### Table of crystals of three elements with their computed longitudinal speed of sound and elastic constant C12

The table below lists 15 crystals of three elements with their longitudinal speed of sound and elastic constant C12. All of these values come from PBEsol calculations run in the unnamed plane-wave code.

```
crystal          structure  longitudinal speed of sound (km/s)  C12 (GPa)
NbGaF6                 R-3                                1.14      -0.23
AgInTe2              P-4m2                                3.23      29.71
Ca3ZnO               Pm-3m                                5.60      34.00
Hg4Se3S               P3m1                                3.00      46.47
Hg2SeS                P3m1                                3.09      48.33
Ti3CdC               Pm-3m                                7.09      68.65
Mg2Ni3B               R-3m                                6.80      89.87
AlGa8Ni6               R-3                                5.66      92.68
ZrTi5O6              P-62m                                8.54     138.25
Ti3Al3C5          P6_3/mmc                               10.12     148.32
AlNiRu                P3m1                                6.43     151.87
Ta3VC2                P3m1                                5.80     153.55
CaSiO3    cubic perovskite                               10.29     158.11
ZrMo3N4              P-3m1                                8.48     195.18
NbRuGe               P-6m2                                6.00     228.38
```

The elastic constant C12 spans from -0.23 GPa for NbGaF6 up to 228.38 GPa for NbRuGe. In general, a higher elastic constant C12 comes with a higher longitudinal speed of sound in this table, with some exceptions. One pair that breaks the pattern is NbRuGe and ZrTi5O6. The elastic constant C12 of NbRuGe is 228.38 GPa and that of ZrTi5O6 is 138.25 GPa, yet the longitudinal speed of sound of NbRuGe, 6.00 km/s, is lower than the 8.54 km/s of ZrTi5O6.